### Calculated formation energy and band gap of crystals of space group Cm

The table below lists the formation energy and band gap of 7 crystals of space group Cm, which we calculate with r2SCAN+rVV10 in VASP 6.6.1. The mean atomic mass is given by the formula and is not a calculated result.

| crystal | mean atomic mass (u) | formation energy (eV/atom) | band gap (eV) |
|---|---|---|---|
| GaInSbAs | 95.31 | -0.2334 | 0.000 |
| W4Te5S3 | 122.46 | -0.3817 | 0.871 |
| GaInSbN | 80.08 | -0.0442 | 0.000 |
| Bi3SbTe4S2 | 132.32 | -0.2877 | 0.534 |
| GaInSe2 | 85.62 | -0.6015 | 1.195 |
| GaInSbP | 84.32 | -0.2048 | 0.000 |
| BiSb5Te6Se3 | 121.35 | -0.2227 | 0.207 |

The band gap and the formation energy largely run against each other: a larger band gap usually comes with a lower formation energy. BiSb5Te6Se3 and GaInSbAs go against this tendency: BiSb5Te6Se3 has the larger band gap (0.207 eV against 0.000 eV), yet its formation energy is higher (-0.2227 eV/atom against -0.2334 eV/atom).